# Fermi velocity and density of states near the Fermi level across a set of crystals of space group Pmmm that contain aluminium

Calculated with PBE in GPAW, the Fermi velocity and density of states near the Fermi level of 8 crystals of space group Pmmm that contain aluminium are collected in the table below. Structures used here come from an earlier relaxation with PBEsol. From the formula alone follows the mean atomic mass, which is therefore not a calculated quantity.

| crystal | mean Fermi velocity (×10⁵ m/s) | mean atomic mass (u) | DOS within 0.2 eV of the Fermi level (states/eV per atom) |
|---|---|---|---|
| TiAlCoNi | 3.4 | 48.12 | 0.778 |
| TiNbAl2 | 3.9 | 48.68 | 0.642 |
| TiTaAl2 | 4.2 | 70.70 | 0.621 |
| TiAl2W | 4.2 | 71.42 | 0.510 |
| AlCoNiIr | 2.5 | 84.21 | 1.208 |
| AlCoNiPt | 2.4 | 84.92 | 1.008 |
| AlCuAgPt | 7.1 | 98.37 | 0.374 |
| Ta2AlIr | 4.1 | 145.28 | 0.630 |

Where the Fermi velocity is higher, the density of states near the Fermi level is usually lower. An exception is AlCoNiIr against AlCoNiPt: AlCoNiIr has the higher Fermi velocity of the two (2.5 ×10⁵ m/s against 2.4 ×10⁵ m/s), yet its density of states near the Fermi level of 1.208 states/eV per atom is higher than that of AlCoNiPt (1.008 states/eV per atom).

The 3 crystals that contain nickel have a mean Fermi velocity of 2.8 ×10⁵ m/s, the others one of 4.7 ×10⁵ m/s. The Fermi velocity ranges from 2.4 ×10⁵ m/s for AlCoNiPt to 7.1 ×10⁵ m/s for AlCuAgPt.